### Computed maximum gap near the Fermi level, maximum atomic spin moment and distance to the site's neighbours, point defects in crystals that contain silicon

Here we list 10 point defects in crystals that contain silicon together with their maximum gap near the Fermi level, maximum atomic spin moment and distance to the site's neighbours. The values are results of r2SCAN+D3(BJ) calculations that we run in the unnamed plane-wave code.

| crystal | crystal structure | defect | max. gap near the Fermi level (eV) | max. spin moment of an atom (μB) | mean distance to neighbours (Å) |
|---|---|---|---|---|---|
| ScSiSe3 | – | Tl-doped, sheet, cell of 40 atoms | 0.6 | 0.2 | 2.6355 |
| SiSe2 | Ibam | Sb-doped, cell of 48 atoms | 1.2 | 0.2 | 2.6148 |
| YSiTe3 | P-31m | Sb-doped, cell of 30 atoms | 0.4 | 0.3 | 2.5285 |
| SiS2 | P2_1/c | Ga-doped, cell of 36 atoms | 3.2 | 0.1 | 2.2734 |
| ZrSiO4 | I4_1/amd | Sb-doped, cell of 48 atoms | 2.5 | 0.3 | 2.2373 |
| SiC | P6_3mc | Mg-doped, cell of 48 atoms | 0.8 | 0.4 | 2.0943 |
| Ca2SiO4 | I4/mmm | Sb-doped, cell of 35 atoms | 3.3 | 0.2 | 2.0287 |
| Cd2SiGeO6 | R3 | Ga-doped, cell of 40 atoms | 2.6 | 0.1 | 1.9772 |
| Si3N4 | P6_3/m | C-doped, cell of 42 atoms | 2.8 | 0.4 | 1.8053 |
| SiO2 | C2/c | H-doped, cell of 36 atoms | 3.5 | 0.1 | 1.7666 |

The table places Tl-doped ScSiSe3 at one end of the distance to the site's neighbours range, with 2.6355 Å, and H-doped SiO2 at the other, with 1.7666 Å. In most cases, a larger distance to the site's neighbours goes together with a smaller maximum gap near the Fermi level. Compare Ga-doped SiS2 with Mg-doped SiC: Ga-doped SiS2 has the larger distance to the site's neighbours, 2.2734 Å against 2.0943 Å, while its maximum gap near the Fermi level of 3.2 eV is larger than the 0.8 eV of Mg-doped SiC. A further case is Sb-doped Ca2SiO4, which has a larger distance to the site's neighbours than C-doped Si3N4 (2.0287 Å and 1.8053 Å) but a maximum gap near the Fermi level that is larger than the one for C-doped Si3N4 (3.3 eV versus 2.8 eV). For the 4 crystals that contain oxygen, the mean distance to the site's neighbours is 2.0025 Å. For all others it is 2.3253 Å.